# Band gap, density, mean nearest-neighbour distance and maximum zone-centre phonon frequency without LO shift of crystals that contain selenium

Calculations with r2SCAN, performed in the unnamed plane-wave code, provide the band gap, density, mean nearest-neighbour distance and maximum zone-centre phonon frequency without LO shift of the 19 crystals that contain selenium gathered in the following table.

```
crystal             band gap (eV)  density (g/cm³)  mean nearest-neighbour distance (Å)  max. phonon at Γ, no LO shift (cm⁻¹)
Ca5SeS4 (C2/m)               2.66             2.86                               2.8448                                 280.0
AlSe (Pnnm)                  1.90             3.30                               2.4319                                 440.0
Mg2Zn3SeS4 (R3m)             2.30             3.50                               2.3743                                 407.6
Mg2ZnSe2S (I-4m2)            2.75             3.52                               2.4656                                 342.4
Al2GeSe (I-42d)              1.55             3.60                               2.4590                                 395.2
AlInCu2SeS3 (P1)             1.03             4.49                               2.3220                                 421.6
AlCuSe2 (P6_3/mmc)           1.30             4.70                               2.3274                                 392.5
GaCuSiSe4 (I-4)              1.88             4.87                               2.3306                                 412.9
AlAgSe2 (I-42d)              1.79             4.94                               2.4638                                 360.2
BeCd5Se3S3 (P3m1)            1.10             4.98                               2.4747                                 594.9
Sc2Se3 (Pnma)                0.49             5.11                               2.7515                                 274.4
AlCd2AgSe4 (I-42m)           1.30             5.25                               2.4964                                 347.1
ZnIn2Se4 (I-4)               1.50             5.28                               2.5110                                 214.7
Ga5CuSe8 (F-43m)             0.00             5.71                               2.4635                                 248.5
Cu2HgSnSe4 (I-42m)           0.00             6.41                               2.4727                                 228.7
CdHgTeSe (P3m1)              0.00             6.70                               2.7196                                 171.6
ZnAu2SnSe3S (Cm)             0.17             7.00                               2.4318                                 314.4
ZrSe (WC type)               0.00             7.02                               2.7494                                 235.0
HgSe (zinc blende)           0.00             7.85                               2.6776                                 115.3
```

At one end of the range stands Ca5SeS4, with a mean nearest-neighbour distance of 2.8448 Å, and at the other AlInCu2SeS3, with 2.3220 Å. In most cases, a crystal with a higher maximum zone-centre phonon frequency without LO shift than another has a smaller mean nearest-neighbour distance. An example of an exception is provided by BeCd5Se3S3 and ZnAu2SnSe3S. The maximum zone-centre phonon frequency without LO shift is higher for BeCd5Se3S3 (594.9 cm⁻¹) than for ZnAu2SnSe3S (314.4 cm⁻¹), but the mean nearest-neighbour distance is larger for BeCd5Se3S3, at 2.4747 Å against 2.4318 Å. Ca5SeS4 and ZnIn2Se4 form one more exception. The maximum zone-centre phonon frequency without LO shift is higher for Ca5SeS4 (280.0 cm⁻¹) than for ZnIn2Se4 (214.7 cm⁻¹), whereas the mean nearest-neighbour distance of Ca5SeS4 is larger, with 2.8448 Å against 2.5110 Å for ZnIn2Se4. Calculations of this kind do not show whether all of these crystals can be made, and some of them exist only on paper.